For 12 films with (110) faces we calculated the minimum direct gap, electron affinity and ionisation energy with PW91 in SIESTA, and the results are in the table below. We relaxed the structures with PBE first and then ran the calculations on them.

| crystal | crystal structure | film | minimum direct gap (eV) | electron affinity (eV) | ionisation energy (eV) |
|---|---|---|---|---|---|
| NbBO4(110) | I4_1/amd | 8.9 Å | 2.5 | 5.27 | 7.805 |
| AlP(110) | zinc blende | 7.8 Å | 1.8 | 4.22 | 5.674 |
| InAs(110) | zinc blende | 10.9 Å | 0.7 | 4.15 | 4.814 |
| GaP(110) | – | 12 Å, P at the surface | 1.8 | 3.98 | 5.182 |
| Ge(110) | Ia-3 | 7.5 Å, H-capped | 0.5 | 3.97 | 4.491 |
| GaSb(110) | zinc blende | 17.6 Å | 0.4 | 3.95 | 4.373 |
| Ga3AsP2(110) | – | 12 Å, As at the surface | 1.7 | 3.84 | 4.965 |
| InBi(110) | zinc blende | 9.7 Å | 0.2 | 3.79 | 4.022 |
| Ga3SbP2(110) | – | 12 Å, Sb at the surface | 0.7 | 3.70 | 3.998 |
| CsKTe3(110) | Cmc2_1 | 20.8 Å | 0.5 | 3.62 | 4.168 |
| SiGe(110) | zinc blende | 4.0 Å, H-capped | 2.3 | 2.79 | 5.055 |
| Lu2Si2O7(110) | C2/m | 5.3 Å | 3.6 | 2.68 | 6.283 |

There is a rough trend that the minimum direct gap is larger where the ionisation energy is higher. The trend breaks for GaSb(110) and Ga3SbP2(110). GaSb(110) has an ionisation energy of 4.373 eV and Ga3SbP2(110) one of 3.998 eV, yet the minimum direct gap is 0.4 eV for GaSb(110) and 0.7 eV for Ga3SbP2(110), so smaller for GaSb(110). Lu2Si2O7(110) comes out with the largest minimum direct gap, at 3.6 eV, while InBi(110) has the smallest minimum direct gap, at 0.2 eV.